Point defects in crystals that contain tantalum: calculated distance to the site's neighbours, density of states near the Fermi level and substitution energy

Below are distance to the site's neighbours, density of states near the Fermi level and substitution energy of 12 point defects in crystals that contain tantalum. They come from r2SCAN+D3(BJ) calculations run in VASP.

| crystal | crystal structure | defect | mean distance to neighbours (Å) | DOS within 0.4 eV of the Fermi level (states/eV per atom) | substitution energy (eV) |
|---|---|---|---|---|---|
| TaMo3S8 | P-6m2 | As-doped, cell of 36 atoms | 2.61 | 0.188 | 2.5 |
| TaMo3Se8 | P-6m2 | Te-doped, cell of 36 atoms | 2.71 | 0.205 | 0.7 |
| TaMoTe2Se2 | P3m1 | Br-doped, cell of 24 atoms | 2.71 | 0.242 | -1.3 |
| TaWSe4 | P-3m1 | Cl-doped, cell of 36 atoms | 2.53 | 0.322 | -1.0 |
| TaMoSeS3 | P3m1 | P-doped, cell of 24 atoms | 2.44 | 0.327 | 2.2 |
| TaW3S8 | Pmm2 | Bi-doped, cell of 24 atoms | 2.63 | 0.341 | 5.9 |
| Ta2W2TeSe7 | Cm | I-doped, cell of 24 atoms | 2.78 | 0.350 | 0.3 |
| TaMoS4 | Pmmn | Se-doped, cell of 24 atoms | 2.57 | 0.377 | 0.5 |
| TaS2 | R-3m | In-doped, cell of 24 atoms | 2.56 | 0.392 | 2.5 |
| Ta2CuS4 | P3m1 | C-doped, cell of 28 atoms | 1.92 | 0.400 | 4.1 |
| Ta2Se | P4/nmm | Zr-doped, cell of 24 atoms | 3.05 | 0.522 | 0.1 |
| TaWSeS3 | P3m1 | Sb-doped, cell of 24 atoms | 2.75 | 0.526 | 2.3 |

The substitution energy and the density of states near the Fermi level show no clear relation in this table. The 5 crystals that contain molybdenum have a mean density of states near the Fermi level of 0.268 states/eV per atom. The others average 0.408 states/eV per atom. Each defect is neutral. Its energy is given for atoms exchanged with the pure elements.